For 13 point defects in crystals that contain antimony, the density of states near the Fermi level and distance to the site's neighbours were calculated with PBE using the unnamed plane-wave code. The results are given below.

| crystal | crystal structure | defect | DOS within 0.4 eV of the Fermi level (states/eV per atom) | mean distance to neighbours (Å) |
|---|---|---|---|---|
| InCoCuSb | Pmn2_1 | 12.5% As | 0.6 | 2.51 |
| Ga2In2Sb3As | R3m | Pb-doped, cell of 32 atoms | 0.1 | 2.93 |
| AlIn5Sb4N2 | Pm | 20% Ge | 0.3 | 1.92 |
| La5Sb3 | P6_3/mcm | Sr-doped, cell of 32 atoms | 1.0 | 3.42 |
| Ga2BiSb | R3m | 25% Te | 0.2 | 2.82 |
| Ga4Bi3Sb | I4mm | S-doped, cell of 32 atoms | 0.3 | 2.55 |
| Ni3Sn2Sb2 | C2/m | 25% Si, −1% biaxial strain in the (001) plane | 0.4 | 2.46 |
| Ga2SbAs | R3m | Sn-doped, cell of 28 atoms | 0.1 | 2.77 |
| In3TlBi3Sb | Amm2 | 8.33% Zn | 0.4 | 2.96 |
| Ag3Sb | Pmmn | 25% Si, +1% biaxial strain in the (010) plane | 0.3 | 2.96 |
| Cu3SbSe4 | I-42m | Br-doped, cell of 32 atoms | 0.4 | 2.72 |
| Ga7Sb6As | R3m | 5.56% Se | 0.1 | 2.66 |
| Cu2Sb | P4/nmm | Ni-doped, −1.5% biaxial strain in the (001) plane, cell of 24 atoms | 0.3 | 2.69 |

Of the crystals listed, Sr-doped La5Sb3 has the largest distance to the site's neighbours (3.42 Å) and AlIn5Sb4N2 with 20% Ge the smallest distance to the site's neighbours (1.92 Å). The density of states near the Fermi level varies without clear dependence on the distance to the site's neighbours in this table.